# Results for crystals of space group C2/m: mean nearest-neighbour distances

Using UPET 0.3.1 at the PET-MAD-S 1.6 level, we calculated the mean nearest-neighbour distances of 17 crystals of space group C2/m. The results are tabulated below. The mean atomic mass in the table is not a calculated result but follows directly from the chemical formula.

```
crystal     mean nearest-neighbour distance (Å)  mean atomic mass (u)
Cd5PbTe6                                 3.0543                 127.9
IrSe2                                    2.4602                 116.7
Zr2NbV2Re                                2.7721                  93.9
AlWSe4                                   2.4438                  87.8
Ge6Te2Se3S                               2.7550                  80.0
Cu3Ag                                    2.5657                  74.6
Mg5Te3Se2                                2.7855                  66.2
Y3InN4                                   2.4072                  54.7
Zr8SiCN6                                 2.3030                  53.4
Sr4CoCuN4                                2.0835                  52.9
HfTi2C3                                  2.1863                  51.7
Na6ZnSb2                                 3.0044                  49.6
Nb2O5                                    1.8527                  38.0
GeO2                                     1.7934                  34.9
Al3InN4                                  2.0297                  31.5
Sc2AlN3                                  2.1087                  26.5
Li2CO3                                   1.5386                  12.3
```

Sorting the table by mean nearest-neighbour distance shows the mean atomic mass generally increasing as well, with some exceptions. Na6ZnSb2 and AlWSe4 go against this tendency. Na6ZnSb2 has the larger mean nearest-neighbour distance (3.0044 Å against 2.4438 Å), yet its mean atomic mass is lower (49.6 u against 87.8 u). Although the mean nearest-neighbour distance of Cd5PbTe6 (3.0543 Å) is close to that of Na6ZnSb2 (3.0044 Å), their mean atomic mass differs markedly: 127.9 u against 49.6 u. Cd5PbTe6 tops the table for mean nearest-neighbour distance with 3.0543 Å, while Li2CO3 comes last with 1.5386 Å.